### Mean nearest-neighbour distance, density of states near the Fermi level and density, calculated for crystals of space group Pmc2_1 that contain silicon

The table gives mean nearest-neighbour distance, density of states near the Fermi level and density for 8 crystals of space group Pmc2_1 that contain silicon, calculated with PBE in CP2K 2026.2. Calculated with PBE, volumes usually exceed measured ones slightly, so densities are slightly underestimated.

| crystal | mean nearest-neighbour distance (Å) | DOS within 0.2 eV of the Fermi level (states/eV per atom) | density (g/cm³) |
|---|---|---|---|
| SrTiSi2 | 2.6438 | 0.850 | 3.5 |
| ZrRuSi2 | 2.5131 | 0.468 | 6.4 |
| TiPdSi2 | 2.4691 | 0.425 | 5.8 |
| PdIrSi2 | 2.4244 | 0.204 | 10.0 |
| NiPdSiGe | 2.3919 | 0.296 | 7.6 |
| CoPtSiGe | 2.3326 | 0.243 | 10.2 |
| CoPdSi2 | 2.3209 | 0.297 | 6.9 |
| CoNiSi2 | 2.2780 | 0.348 | 6.0 |

The density is highest for CoPtSiGe and lowest for SrTiSi2. A higher density of states near the Fermi level tends to go with a lower density, with some exceptions. The tendency fails for ZrRuSi2 and TiPdSi2: density of states near the Fermi level 0.468 states/eV per atom against 0.425 states/eV per atom, density 6.4 g/cm³ against 5.8 g/cm³. The crystal with the higher density of states near the Fermi level, ZrRuSi2, has the higher density.